## Crystals of two elements: minimum optical phonon frequency and Fermi velocity

The calculations used optB88-vdW in CP2K and cover 8 crystals of two elements. For each, the table gives the minimum optical phonon frequency and Fermi velocity.

| crystal | min. optical phonon at Γ (cm⁻¹) | mean Fermi velocity (×10⁵ m/s) |
|---|---|---|
| NbSe2 (R3m) | 124.57 | 2.18 |
| VN (WC type) | 534.37 | 2.47 |
| TaN (NiAs type) | 142.54 | 4.73 |
| NbRu3 (Cu3Au type) | 129.74 | 4.83 |
| NbSi (Cmmm) | -90.18 | 6.99 |
| YCd3 (Fm-3m) | 95.98 | 8.00 |
| NbB2 (P6/mmm) | 400.24 | 8.00 |
| ZnPt (P4/mmm) | 144.35 | 11.03 |

In this table, the Fermi velocity and the minimum optical phonon frequency show no clear relation. The Fermi velocity is highest for ZnPt and lowest for NbSe2.

Negative entries in the table denote imaginary phonon frequencies. An imaginary frequency shows that the structure is not stable in this form.